Calculated distance to the site's neighbours, change in volume per atom and density of states near the Fermi level of point defects in crystals that contain oxygen

This table contains calculated distance to the site's neighbours, change in volume per atom and density of states near the Fermi level for 13 point defects in crystals that contain oxygen. Method: PBEsol. Program: unnamed code.

```
crystal    crystal structure                      defect  mean distance to neighbours (Å)  change in volume (%)  DOS within 0.4 eV of the Fermi level (states/eV per atom)
CsOs2O6                Fd-3m   H-doped, cell of 36 atoms                             1.88                −0.441                                                      0.542
NiAg2O2                 R-3m                       25% N                             1.89                −1.170                                                      0.339
Pt2PbO4                  P-1                     12.5% N                             1.94                −0.442                                                      0.343
KLaTaFeO6               P4mm                     16.7% N                             2.00                −1.679                                                      0.256
CaCuO2                P4/mmm  Cl-doped, cell of 32 atoms                             2.11                 4.225                                                      0.165
BaTa3O6                  R3m                    11.1% Hf                             2.17                 0.638                                                      0.351
VO2                 P4_2/mnm  Cd-doped, cell of 24 atoms                             2.18                 5.809                                                      0.449
Ti2O               CdI2 type  Mo-doped, cell of 27 atoms                             2.20                 0.001                                                      0.457
Hf6O                   P-31c                       25% C                             2.24                 0.691                                                      0.625
ReWO6                   Pmma                    8.33% As                             2.29                 4.272                                                      0.204
BaRuO3              P6_3/mmc  Se-doped, cell of 30 atoms                             2.35                 5.101                                                      0.702
MoSeO                  P2_13                    12.5% In                             2.41                 3.586                                                      0.722
La2CuO4               I4/mmm  Se-doped, cell of 35 atoms                             2.73                 3.831                                                      0.283
```

The distance to the site's neighbours is largest for Se-doped La2CuO4 (2.73 Å) and smallest for H-doped CsOs2O6 (1.88 Å). The table shows a tendency for the change in volume per atom to be larger in crystals whose distance to the site's neighbours is larger. Against the trend, MoSeO with 12.5% In, although its distance to the site's neighbours (2.41 Å) is larger than that of Cd-doped VO2 (2.18 Å), has a change in volume per atom of 3.586 %, which is smaller than the 5.809 % of Cd-doped VO2. Likewise, KLaTaFeO6 with 16.7% N has a larger distance to the site's neighbours than H-doped CsOs2O6 (2.00 Å and 1.88 Å), but a smaller change in volume per atom (−1.679 % and −0.441 %). For BaTa3O6 with 11.1% Hf and Cd-doped VO2, the distance to the site's neighbours is 2.17 Å and 2.18 Å respectively, nearly the same, whereas the change in volume per atom is 0.638 % and 5.809 %.